Calculations with PET-MAD-S 1.6+D3(BJ) in UPET 0.3.1 gave the elastic constant C13, elastic constant C33, estimated Vickers hardness and elastic constant C44 of the 6 crystals of three elements listed here.

| crystal | structure | C13 (GPa) | C33 (GPa) | estimated Vickers hardness (GPa) | C44 (GPa) |
|---|---|---|---|---|---|
| AlGa4Sb5 | R3m | 27 | 101.4 | 4.25 | 24.82 |
| AlGa4As5 | R3m | 31 | 138.1 | 6.19 | 35.86 |
| AlGa4P5 | R3m | 38 | 169.2 | 7.50 | 43.42 |
| AlGa4N5 | R3m | 83 | 422.4 | 17.43 | 99.12 |
| Al4GaN5 | R3m | 72 | 449.0 | 19.36 | 110.41 |
| Ga3In2N5 | I-4m2 | 138 | 239.2 | 12.46 | 116.58 |

The ranking by elastic constant C33 matched the ranking by estimated Vickers hardness without a single exception. Al4GaN5 showed the highest estimated Vickers hardness in the table (19.36 GPa), while the lowest estimated Vickers hardness, 4.25 GPa, was found for AlGa4Sb5.